For this report I calculated the elastic constant C44, density and lattice parameter a of 10 crystals with the fcc structure, using AM05 in VASP, and the results are gathered in the table below.

| crystal | C44 (GPa) | density (g/cm³) | a (Å) |
|---|---|---|---|
| Fe | 270 | 9.4 | 3.4005 |
| Cu | 95 | 9.3 | 3.5659 |
| Ru | 272 | 12.6 | 3.7605 |
| Rh | 219 | 12.7 | 3.7713 |
| Al | 44 | 2.8 | 4.0067 |
| Ag | 54 | 10.8 | 4.0527 |
| Ti | 60 | 4.8 | 4.0574 |
| Au | 37 | 19.3 | 4.0746 |
| Ca | 15 | 1.6 | 5.4883 |
| K | 3 | 0.9 | 6.6705 |

- The data suggest that the elastic constant C44 tends to decrease as the lattice parameter a increases, even if not every crystal follows this.
- One exception concerns Ti and Al. The lattice parameter a is larger for Ti (4.0574 Å) than for Al (4.0067 Å), while the elastic constant C44 of Ti, at 60 GPa, is higher than that of Al, at 44 GPa.
- Looking at the elastic constant C44, the two ends of the range are Ru at 272 GPa and K at 3 GPa.